# Density of states near the Fermi level, change in volume per atom and distance to the site's neighbours of copper-doped crystals

For each of 7 copper-doped crystals, the following table gives the density of states near the Fermi level, change in volume per atom and distance to the site's neighbours as calculated with PBE in VASP.

| crystal | crystal structure | defect | DOS within 0.4 eV of the Fermi level (states/eV per atom) | change in volume (%) | mean distance to neighbours (Å) |
|---|---|---|---|---|---|
| FeNiSi4 | R-3m | Cu-doped, cell of 24 atoms | 0.302 | 1.271 | 2.4053 |
| SrCo2As2 | I4/mmm | Cu-doped, cell of 25 atoms | 0.748 | 0.758 | 2.4161 |
| PdPb2 | I4/mcm | Cu-doped, cell of 24 atoms | 0.465 | −0.028 | 2.9870 |
| SrIr2 | cubic Laves | Cu-doped, cell of 24 atoms | 0.874 | −0.107 | 2.7748 |
| FeNi3 | Cu3Au type | Cu-doped, cell of 32 atoms | 0.881 | −0.185 | 2.5219 |
| NbAl3Pt2 | Pmc2_1 | Cu-doped, cell of 24 atoms | 0.499 | −0.406 | 2.7428 |
| Ca2LiMg | Heusler | Cu-doped, cell of 32 atoms | 0.904 | −1.884 | 3.2693 |

- Crystals with a higher density of states near the Fermi level tend to have a smaller change in volume per atom.
- An exception is Cu-doped SrIr2: its density of states near the Fermi level (0.874 states/eV per atom) is higher than that of Cu-doped NbAl3Pt2 (0.499 states/eV per atom), yet its change in volume per atom, −0.107 %, is larger than that of Cu-doped NbAl3Pt2 (−0.406 %).
- With 0.904 states/eV per atom, Cu-doped Ca2LiMg shows the highest density of states near the Fermi level in the table, while the lowest density of states near the Fermi level, 0.302 states/eV per atom, belongs to Cu-doped FeNiSi4.